The table below lists work function, surface energy and density of states near the Fermi level for 9 films with (010) faces. All values were calculated with PBEsol in SIESTA.

```
crystal,crystal structure,film,work function (eV),surface energy (J/m²),DOS within 0.2 eV of the Fermi level (states/eV per atom)
HfVO4(010),Cmmm,6.6 Å,4.96,0.632,0.298
PdPtSi2(010),Pmc2_1,6.0 Å,4.89,2.310,0.499
ZrTiSi2(010),P2_1/m,5.5 Å,3.68,2.128,0.541
NbAl(010),Cmmm,12.9 Å,3.95,1.995,0.547
CoNiAs2(010),Pnnm,12.5 Å,4.80,1.203,0.581
NiRuGe2(010),Pmc2_1,6.2 Å,4.16,2.822,0.587
Sc3CoC4(010),Immm,8.6 Å,3.73,2.891,0.686
YNi(010),Pnma,8.1 Å,2.78,1.705,0.743
ZrNi(010),Cmcm,14.8 Å,3.01,1.965,0.861
```

For density of states near the Fermi level, ZrNi(010) is at the top with 0.861 states/eV per atom. HfVO4(010) is at the bottom with 0.298 states/eV per atom. Crystals with a larger work function mostly have a lower density of states near the Fermi level. It is a tendency, not a strict rule. NiRuGe2(010) is one case that doesn't fit. Its work function of 4.16 eV is larger than the 3.68 eV of ZrTiSi2(010). Its density of states near the Fermi level of 0.587 states/eV per atom is higher than the 0.541 states/eV per atom of ZrTiSi2(010). 4 crystals in the table contain nickel. Their mean density of states near the Fermi level is 0.693 states/eV per atom, against 0.514 states/eV per atom for the others.